Bulk modulus and Debye temperature of crystals that contain indium

For 19 crystals that contain indium we calculated the bulk modulus and Debye temperature with SevenNet-l3i5+D3(BJ), using SevenNet, and collected the results in the table below. The column with the mean atomic mass was not calculated. It is simply worked out from the chemical formula.

```
crystal	bulk modulus (GPa)	elastic Debye temperature (K)	mean atomic mass (u)
AlIn2As3 (P3m1)	59	243.37	80.23
ScGaIn2O6 (P-3m1)	158	468.40	44.03
Na2InH4BrO4 (P4/nmm)	34	280.82	25.73
AlInO3 (Imma)	182	618.55	37.96
AlInO3 (R3m)	185	567.74	37.96
Al3In5As4P4 (Cm)	62	293.66	67.41
GaIn5Sb3As3 (Cm)	48	182.36	102.82
AlIn2P3 (P3m1)	63	331.12	58.26
GaIn5SbAs5 (Cm)	52	206.99	95.02
InCdAgSe3 (Cc)	49	156.13	95.34
ScIn3O6 (R-3)	161	450.56	48.54
In4SbAs2P (Amm2)	49	204.59	95.23
AlInCu2O4 (P2/m)	159	441.97	41.61
AlGaIn2O6 (Cm)	162	428.01	42.23
ScAl2InO6 (R3)	180	665.04	30.97
AlInCdO4 (R3m)	157	347.16	45.46
Al3InSbAs3 (Cm)	62	268.34	67.79
In4GeO8 (C2/m)	70	350.22	50.76
ScInN2 (Imma)	187	555.68	46.95
```

Of the crystals listed, ScInN2 has the highest bulk modulus (187 GPa) and Na2InH4BrO4 the lowest (34 GPa). Across the table, a higher Debye temperature tends to go with a higher bulk modulus. ScGaIn2O6 and AlGaIn2O6 are an example where the tendency fails: the Debye temperature of ScGaIn2O6 is higher (468.40 K against 428.01 K), and still its bulk modulus, 158 GPa, is lower than the 162 GPa found for AlGaIn2O6.